For 12 crystals that contain lead we compute the minimum direct gap and formation energy with LDA, using SIESTA, and collect the results in the table below. The column of mean atomic masses follows from the formulas and owes nothing to the calculations.

```
crystal             minimum direct gap (eV)  formation energy (eV/atom)  mean atomic mass (u)
SnPb4Te4S (R3m)                       0.410                       −0.42                 149.0
MgHg2PbTe4 (R3m)                      0.530                       −0.27                 142.9
MgPb3S4 (R-3m)                        0.533                       −0.90                  96.8
Pb4Te3Se (C2/m)                       0.563                       −0.44                 161.3
Cd2SnPb2S5 (R3m)                      0.582                       −0.65                  91.8
MgPb5Se2S4 (Amm2)                     0.788                       −0.68                 112.2
SnPbSeS (R3m)                         1.137                       −0.32                 109.2
HgPbS2 (P3m1)                         1.156                       −0.31                 118.0
Ti2SnPbO6 (P4/mmm)                    1.187                       −2.72                  51.8
CdPbS2 (Cm)                           1.412                       −0.67                  95.9
ZrHfPb2O6 (P4/mmm)                    2.379                       −2.96                  78.0
RbNaPb2F6 (P4/mmm)                    3.288                       −2.53                  63.7
```

Among these crystals, RbNaPb2F6 has the largest minimum direct gap, 3.288 eV, and SnPb4Te4S the smallest, 0.410 eV. On the whole, the minimum direct gap falls as the mean atomic mass rises, although the trend admits exceptions.

HgPbS2 and MgPb3S4 depart from the trend. With a mean atomic mass of 118.0 u, HgPbS2 exceeds MgPb3S4 (96.8 u), yet the minimum direct gap of HgPbS2, 1.156 eV, is larger than that of MgPb3S4, 0.533 eV. Another exception involves Pb4Te3Se and MgHg2PbTe4. Although Pb4Te3Se has the higher mean atomic mass of the two, 161.3 u compared with 142.9 u, its minimum direct gap (0.563 eV) is larger than that of MgHg2PbTe4 (0.530 eV). Averaged over the 3 crystals that contain tellurium, the minimum direct gap is 0.501 eV. For the rest of the table it is 1.385 eV.

The calculations say nothing about whether all of these crystals can be made. Some of them are purely hypothetical.